Crystals of space group Fm-3m, calculated minimum optical phonon frequency, maximum zone-centre phonon frequency without LO shift and volume per atom

The minimum optical phonon frequency, maximum zone-centre phonon frequency without LO shift and volume per atom of 9 crystals of space group Fm-3m were calculated with MACE-MPA-0 in MACE and are listed below.

```
crystal    min. optical phonon at Γ (cm⁻¹)  max. phonon at Γ, no LO shift (cm⁻¹)  volume per atom (Å³)
KCa2OsO6                            -254.1                                   841                  15.3
La2ZrZnO6                           -274.4                                   792                  13.6
CaLaTa2O6                           -173.2                                   677                  13.2
Ba2TaAlO6                            132.9                                   742                  13.0
LiOsSn2O6                           -205.1                                   732                  12.6
FeCu7                                100.7                                   240                  12.1
Ba2TiSiO6                            -62.1                                   656                  12.1
Sr2FeH6                              136.5                                  1702                  11.3
AlNi3                                173.8                                   301                  11.3
```

In most cases, the crystal with the larger volume per atom has the lower minimum optical phonon frequency. An exception: the volume per atom of Ba2TaAlO6 is larger than that of Ba2TiSiO6 (13.0 Å³ against 12.1 Å³), but its minimum optical phonon frequency is higher (132.9 cm⁻¹ against -62.1 cm⁻¹). Of the crystals, 6 contain oxygen. Their mean volume per atom is 13.3 Å³, against 11.6 Å³ for the others. Negative entries in the phonon table denote imaginary frequencies. Their presence shows that the structure is not stable in this form.